## Density of states near the Fermi level and mean nearest-neighbour distance: values for crystals that contain titanium

Calculations with PBE in VASP supplied the density of states near the Fermi level and mean nearest-neighbour distance shown below for 13 crystals that contain titanium.

<table>
<tr><th>crystal</th><th>structure</th><th>DOS within 0.2 eV of the Fermi level (states/eV per atom)</th><th>mean nearest-neighbour distance (Å)</th></tr>
<tr><td>Ti3Bi</td><td>P6_3/mmc</td><td>1.582</td><td>2.882</td></tr>
<tr><td>Li3Ti2Zn3</td><td>P4mm</td><td>0.845</td><td>2.662</td></tr>
<tr><td>Ti2Co3Rh3</td><td>P-4m2</td><td>1.210</td><td>2.599</td></tr>
<tr><td>TiCo3Ir3Mo</td><td>Pm</td><td>0.727</td><td>2.588</td></tr>
<tr><td>Ti2Ta2NbCo5</td><td>P4/mmm</td><td>1.226</td><td>2.585</td></tr>
<tr><td>Ti2Ge</td><td>R-3m</td><td>0.604</td><td>2.524</td></tr>
<tr><td>Sr2Ti2Sb2OF2</td><td>I4/mmm</td><td>0.400</td><td>2.441</td></tr>
<tr><td>Hf3TiC4</td><td>Cmmm</td><td>0.145</td><td>2.272</td></tr>
<tr><td>HfTi2NbN4</td><td>Pmm2</td><td>0.402</td><td>2.148</td></tr>
<tr><td>TiTaWC3</td><td>I4mm</td><td>0.319</td><td>2.143</td></tr>
<tr><td>LaTiO3</td><td>cubic perovskite</td><td>0.426</td><td>2.141</td></tr>
<tr><td>Sc2TiAgN4</td><td>P-6m2</td><td>0.192</td><td>2.065</td></tr>
<tr><td>HfTi2PbO6</td><td>R32</td><td>0.451</td><td>2.035</td></tr>
</table>

There is a general tendency for the mean nearest-neighbour distance to be larger in crystals with a higher density of states near the Fermi level. The tendency does not hold for HfTi2PbO6 and Hf3TiC4. With a density of states near the Fermi level of 0.451 states/eV per atom, HfTi2PbO6 exceeds Hf3TiC4 (0.145 states/eV per atom), while its mean nearest-neighbour distance of 2.035 Å is smaller than the 2.272 Å of Hf3TiC4. No crystal in the table exceeds the mean nearest-neighbour distance of Ti3Bi, which is 2.882 Å, and none falls below that of HfTi2PbO6, which is 2.035 Å.

Calculations of this kind do not show whether all of these crystals can be made, and some exist only on paper.